This table collects the formation energy and maximum atomic spin moment of 12 crystals that contain oxygen. Each value was calculated in VASP 6.6.1 with PBEsol.

| crystal | structure | formation energy (eV/atom) | max. spin moment of an atom (μB) |
|---|---|---|---|
| KHf2TiO6 | Amm2 | -2.973 | 0.871 |
| HfVO4 | P4/mmm | -2.823 | 1.078 |
| Ti2MnSnO6 | R3 | -2.358 | 4.378 |
| Sr3LiRuO6 | R-3c | -2.321 | 1.883 |
| Ta2CuO6 | Cmmm | -2.321 | 0.622 |
| Li2MnSiO4 | I-42m | -2.296 | 4.336 |
| CaHfFe2O6 | R32 | -2.231 | 2.519 |
| GdMnInO4 | I4mm | -2.086 | 6.759 |
| Sr2NiSO6 | I4/m | -1.800 | 1.523 |
| SrCaRh3O8 | R3m | -1.578 | 0.118 |
| LaCrBiO | P4/nmm | -1.418 | 2.710 |
| Fe4TeSO12 | Cmmm | -1.148 | 2.602 |

No clear trend connects the formation energy with the maximum atomic spin moment among these crystals. With 6.759 μB, the maximum atomic spin moment of GdMnInO4 is the largest in the table. That of SrCaRh3O8, 0.118 μB, is the smallest. The maximum atomic spin moment of Ti2MnSnO6 is 4.378 μB and that of Ta2CuO6 is 0.622 μB, a clear difference, even though their formation energy is nearly equal at -2.358 eV/atom and -2.321 eV/atom. Splitting the table by whether the crystals contain manganese gives a mean maximum atomic spin moment of 5.158 μB for those 3 and 1.547 μB for the rest.